Crystals that contain tin, with calculated volume per atom, birefringence and density

Calculations with r2SCAN+D3(BJ) in the unnamed plane-wave code gave the volume per atom, birefringence and density shown here. The table contains 10 crystals that contain tin. The mean atomic mass was taken from the formula, not from the calculations.

| crystal | structure | mean atomic mass (u) | volume per atom (Å³) | birefringence, extraordinary less ordinary index | density (g/cm³) |
|---|---|---|---|---|---|
| SnO2 | P6_222 | 50 | 22.6 | 0.0180 | 3.70 |
| Si7SnC8 | P3m1 | 26 | 10.9 | 0.0815 | 3.92 |
| SnS2 | Fd-3m | 61 | 23.1 | 0.0000 | 4.37 |
| Mg2TiSnO6 | R3 | 31 | 10.7 | -0.1855 | 4.85 |
| CaSnO3 | R-3 | 41 | 13.2 | -0.0836 | 5.19 |
| MgTiZnSnO6 | R3 | 35 | 10.7 | -0.1847 | 5.44 |
| CaMgSn2O6 | R3 | 40 | 12.1 | -0.0993 | 5.45 |
| MgSnO3 | R-3 | 38 | 11.2 | -0.0877 | 5.68 |
| TiZn2SnO6 | R3 | 39 | 10.8 | -0.1632 | 6.07 |
| Ba2SnO4 | I4/mmm | 65 | 16.3 | 0.0297 | 6.66 |

Crystals with a larger volume per atom mostly have a higher birefringence as well. This is a tendency, and exceptions occur. SnS2 and Si7SnC8 form an exception. The volume per atom of SnS2 is 23.1 Å³, against 10.9 Å³ for Si7SnC8. The birefringence of SnS2 is 0.0000, which is lower than the 0.0815 of Si7SnC8. For the 3 crystals that contain titanium, the birefringence averages -0.1778. For all others it averages -0.0202. Si7SnC8 and TiZn2SnO6 agree closely in volume per atom, with 10.9 Å³ and 10.8 Å³. They differ clearly in birefringence, with 0.0815 and -0.1632.

Not every crystal listed here is known to be synthesizable. Some exist only as calculated structures.